## Fermi velocity, volume per atom and density of crystals that contain tellurium

This table holds calculated Fermi velocity, volume per atom and density for 12 crystals that contain tellurium. The method is revTPSS, and the program is VASP.

\begin{tabular}{lrrr}
\hline
crystal & mean Fermi velocity (×10⁵ m/s) & volume per atom (Å³) & density (g/cm³) \\
\hline
MnCoTe (half-Heusler) & 4.9 & 16.05 & 8.329 \\
PtGeTeS (R3m) & 8.3 & 19.78 & 8.970 \\
MnZnTeSe (P3m1) & 3.8 & 20.96 & 6.473 \\
LiTiTe2 (P-3m1) & 2.6 & 22.91 & 5.617 \\
MnCdTeSe (P3m1) & 3.0 & 23.67 & 6.558 \\
PdTe2 (CdI2 type) & 6.6 & 24.32 & 8.229 \\
PtTe2 (CdI2 type) & 5.6 & 24.72 & 10.084 \\
AsTe (rock salt) & 15.2 & 25.32 & 6.640 \\
LuTe (rock salt) & 8.3 & 26.77 & 9.383 \\
CdTe (rock salt) & 5.4 & 27.57 & 7.227 \\
ZrTe (zinc blende) & 2.5 & 33.76 & 5.382 \\
HgCdTe2 (P-6m2) & 2.8 & 34.67 & 6.803 \\
\hline
\end{tabular}

The Fermi velocity ranges from 2.5 ×10⁵ m/s for ZrTe up to 15.2 ×10⁵ m/s for AsTe. Crystals with a higher Fermi velocity mostly have a higher density too. Compare AsTe and MnCoTe. The Fermi velocity of AsTe is higher, 15.2 ×10⁵ m/s against 4.9 ×10⁵ m/s, but its density is lower: 6.640 g/cm³ against 8.329 g/cm³. PtGeTeS against PtTe2 is another exception. PtGeTeS has the higher Fermi velocity, 8.3 ×10⁵ m/s against 5.6 ×10⁵ m/s, yet its density is lower: 8.970 g/cm³ against 10.084 g/cm³.